## Results for silicon vacancies in crystals that contain oxygen: maximum atomic spin moment and gap between filled and empty levels

Below are calculated values of maximum atomic spin moment and gap between filled and empty levels for 7 silicon vacancies in crystals that contain oxygen. All calculations used HSE06 in VASP 6.6.1. Structural relaxation was done separately, with r2SCAN, prior to these calculations.

```
crystal    crystal structure                                      defect  max. spin moment of an atom (μB)  gap between filled and empty levels (eV)
SnSiO4                  Cmmm                Si vacancy, cell of 23 atoms                              0.55                                       0.0
Si2GeSnO8               Cmm2  Si vacancy (site 1 of 2), cell of 23 atoms                              0.56                                       0.1
Si3GeO8                 Cmmm  Si vacancy (site 2 of 2), cell of 23 atoms                              0.62                                       0.0
Si3SnO8                 Cmmm  Si vacancy (site 1 of 2), cell of 23 atoms                              0.68                                       0.8
Al2SiO5                  P-1  Si vacancy (site 1 of 2), cell of 31 atoms                              0.75                                       2.7
SiO2                   P2_13  Si vacancy (site 1 of 2), cell of 23 atoms                              0.75                                       2.5
MgZnSiO4                  Cm  Si vacancy (site 2 of 2), cell of 27 atoms                              1.48                                       1.0
```

As a rule, the gap between filled and empty levels is larger for the crystals whose maximum atomic spin moment is larger. The tendency does not hold for the Si vacancy in MgZnSiO4 and the Si vacancy in Al2SiO5. Although the Si vacancy in MgZnSiO4 has the larger maximum atomic spin moment, 1.48 μB against 0.75 μB, its gap between filled and empty levels of 1.0 eV is smaller than the 2.7 eV of the Si vacancy in Al2SiO5. The 3 crystals that contain tin have a mean gap between filled and empty levels of 0.3 eV. The others average 1.6 eV.